Point defects in crystals that contain antimony and their calculated maximum shift of a host atom, density of states near the Fermi level and outward shift of the neighbours

The maximum shift of a host atom, density of states near the Fermi level and outward shift of the neighbours given here for 10 point defects in crystals that contain antimony were obtained by calculation, with PBEsol as the method and the unnamed code as the code.

```
crystal,crystal structure,defect,max. shift of a host atom (Å),DOS within 0.4 eV of the Fermi level (states/eV per atom),mean outward shift of neighbours (Å)
Co3Ag3Sb2,P4mm,"Ag vacancy (next to 6 Ag, 2 Co and 4 Sb), cell of 31 atoms",0.158,0.911,-0.1
Mn2NiAuSb2,R3m,"Sb-on-Au antisite, cell of 24 atoms",2.680,0.481,0.1
MnCuSb,I-4m2,"Sb vacancy, cell of 23 atoms",0.084,0.449,0.0
Y8SbAs3Te4,R-3m,"As vacancy, cell of 31 atoms",0.056,0.424,0.0
CoSbS,Pmn2_1,"Sb-on-Co antisite, cell of 24 atoms",0.357,0.352,0.3
Ga4In2Sb5As,Pm,"Ga vacancy (site 2 of 4), cell of 23 atoms",0.422,0.317,-0.3
ZnSnSbAs,R3m,"Sb vacancy, cell of 27 atoms",0.493,0.234,-0.2
GaIn2Sb3,P3m1,"In-on-Sb antisite (next to 4 In), cell of 24 atoms",0.066,0.201,0.0
GaBSb2,P3m1,"Ga-on-Sb antisite (next to 4 B), cell of 32 atoms",0.092,0.141,-0.1
In4AgSbSe8,R3m,"Sb-on-In antisite (4-fold site), cell of 28 atoms",0.228,0.099,0.1
```

No clear connection between the density of states near the Fermi level and the maximum shift of a host atom can be seen in these results. The highest density of states near the Fermi level in this set belongs to the Ag vacancy in Co3Ag3Sb2 (0.911 states/eV per atom), and the lowest density of states near the Fermi level belongs to the Sb-on-In antisite in In4AgSbSe8 (0.099 states/eV per atom). The 3 crystals that contain indium have a mean density of states near the Fermi level of 0.206 states/eV per atom, while the remaining crystals average 0.427 states/eV per atom.